Distance to the site's neighbours and change in volume per atom computed for point defects in crystals that contain sulfur

This file covers 10 point defects in crystals that contain sulfur. Their distance to the site's neighbours and change in volume per atom are results of calculations with PBE+D3(BJ) in GPAW 26.7.0, not measured values.

```
crystal    crystal structure                                                               defect  mean distance to neighbours (Å)  change in volume (%)
WS2                 P6_3/mmc                                            I-doped, cell of 24 atoms                             2.80                 3.307
WMoSe2S2                P3m1  I-doped, +1.5% biaxial strain in the (0001) plane, cell of 24 atoms                             2.77                 1.790
W2Se3S                 P-6m2                                           Te-doped, cell of 36 atoms                             2.70                 0.991
ZrHf2SnS8               P2/m                                           Bi-doped, cell of 24 atoms                             2.69                 2.144
TaWS4                  P-6m2                                           La-doped, cell of 24 atoms                             2.68                 5.785
HfWS4                  P-6m2                                                              6.25% P                             2.57                -0.709
PtSnSe3S                P3m1                                           Cl-doped, cell of 24 atoms                             2.56                -0.109
ReMo3S8                 Pmm2                                                             12.5% Cl                             2.53                 0.836
Ga4Te3S                 P3m1                                                             8.33% As                             2.44                -1.543
VWS4                   P-6m2                                                                25% P                             2.43                -2.698
```

The distance to the site's neighbours ranges from 2.43 Å for VWS4 with 25% P to 2.80 Å for I-doped WS2. The distance to the site's neighbours and the change in volume per atom broadly increase together: where the distance to the site's neighbours is larger, the change in volume per atom is usually larger. One case that departs from this is I-doped WMoSe2S2, whose distance to the site's neighbours of 2.77 Å exceeds the 2.68 Å of La-doped TaWS4, while its change in volume per atom of 1.790 % is smaller than the 5.785 % of La-doped TaWS4. Another exception is found for HfWS4 with 6.25% P and ReMo3S8 with 12.5% Cl. Of the two, HfWS4 with 6.25% P has the larger distance to the site's neighbours, at 2.57 Å against 2.53 Å, while its change in volume per atom (-0.709 %) is smaller than that of ReMo3S8 with 12.5% Cl (0.836 %). Although their distance to the site's neighbours is almost equal, 2.69 Å for Bi-doped ZrHf2SnS8 and 2.68 Å for La-doped TaWS4, the change in volume per atom differs markedly: 2.144 % against 5.785 %.